### Minimum direct gaps for a set of crystals of four elements

The minimum direct gaps in the following table were computed in VASP with LAK, for 14 crystals of four elements. These values were computed on structures that had already been relaxed with PBE. The mean atomic mass column does not come from the calculations but from the chemical formula.

| crystal | structure | minimum direct gap (eV) | mean atomic mass (u) |
|---|---|---|---|
| Ga4SbAs2P | P-42m | 0.694 | 72.7 |
| BaZrAl2Se6 | I-42m | 0.147 | 75.6 |
| Al6GaAs6N | Imm2 | 1.659 | 49.7 |
| Sr2HfTiO6 | Fm-3m | 3.120 | 49.8 |
| AlGaInP3 | P3m1 | 1.843 | 50.7 |
| Li2TaNbO6 | P4/m | 2.997 | 38.4 |
| TaCd2BiO6 | R-3 | 2.527 | 71.1 |
| Y2AlBiO6 | Fm-3m | 1.973 | 51.0 |
| Ba3HfTi2O9 | P4mm | 2.527 | 55.3 |
| ZrAl2PbO6 | Imm2 | 3.755 | 44.8 |
| Mg2TiGeO6 | R3 | 3.886 | 26.5 |
| LaAgTeS | P2_1/c | 1.103 | 101.6 |
| Y2Sc2InN5 | R3m | 1.832 | 45.3 |
| La3Ge2N3O4 | I-4m2 | 1.587 | 55.7 |

The smallest minimum direct gap belongs to BaZrAl2Se6, at 0.147 eV. The largest belongs to Mg2TiGeO6, at 3.886 eV. On the whole, the mean atomic mass tends to be lower where the minimum direct gap is larger. TaCd2BiO6 and Al6GaAs6N go against this. The minimum direct gap of TaCd2BiO6 is larger (2.527 eV against 1.659 eV), but its mean atomic mass is higher than that of Al6GaAs6N (71.1 u against 49.7 u).